Below are 15 crystals that contain oxygen with their density and band gap. All values were calculated with PBEsol in VASP.

| crystal | structure | density (g/cm³) | band gap (eV) |
|---|---|---|---|
| Pr2CuO4 | I4/mmm | 7.594 | 0.000 |
| TaO2 | P4_2/mnm | 10.093 | 0.000 |
| As2O3 | P4_2/mcm | 5.256 | 0.000 |
| ZnCd2CuO4 | P3m1 | 6.317 | 0.000 |
| MgBi2O5 | Cmcm | 6.994 | 0.000 |
| V2CO | R-3m | 5.985 | 0.000 |
| EuTiO3 | cubic perovskite | 7.052 | 0.000 |
| NaAgO | P-42m | 4.327 | 0.721 |
| GaHO2 | R-3m | 5.491 | 1.091 |
| CsKAg2O2 | Immm | 4.799 | 1.507 |
| ScBiO3 | P6_3/mmc | 6.664 | 1.737 |
| Zr2HfTiO8 | P-4m2 | 6.954 | 2.298 |
| HfSnPb2O6 | P4mm | 9.662 | 2.364 |
| Ba2YTaO6 | P4/mmm | 7.109 | 2.425 |
| Sr2TiSnO6 | P4/mcc | 5.802 | 2.672 |

TaO2 has the highest density in the table, at 10.093 g/cm³, and NaAgO the lowest, at 4.327 g/cm³. I can't see any clear relation between band gap and density in this table.